Calculated with vdW-DF-cx in SIESTA, the mean nearest-neighbour distance, density and degree of spin polarisation near the Fermi level of 8 crystals of three elements are collected in the table below.

| crystal | mean nearest-neighbour distance (Å) | density (g/cm³) | degree of spin polarisation (%) |
|---|---|---|---|
| LiIrF6 (R-3) | 1.9242 | 5.15 | 100 |
| K2IrF6 (P-3m1) | 2.1522 | 4.77 | 96 |
| TlCuF4 (R-3m) | 2.1659 | 7.19 | 80 |
| Cr4Te3Se (P4mm) | 2.5310 | 6.61 | 56 |
| VAlBi (P3_112) | 2.8146 | 8.56 | 33 |
| TaVS5 (Amm2) | 2.2969 | 4.03 | 33 |
| Fe4Te3Se (P4mm) | 2.5145 | 7.06 | 20 |
| AgRu3Si2 (P6/mmm) | 2.5390 | 8.31 | 9 |

Where the mean nearest-neighbour distance is larger, the degree of spin polarisation near the Fermi level is usually lower. Cr4Te3Se and TaVS5 run against this tendency: Cr4Te3Se has the larger mean nearest-neighbour distance (2.5310 Å against 2.2969 Å), yet its degree of spin polarisation near the Fermi level is higher, 56 % against 33 %. Averaged over the 3 crystals that contain fluorine, the degree of spin polarisation near the Fermi level is 92 %, against 30 % for the rest.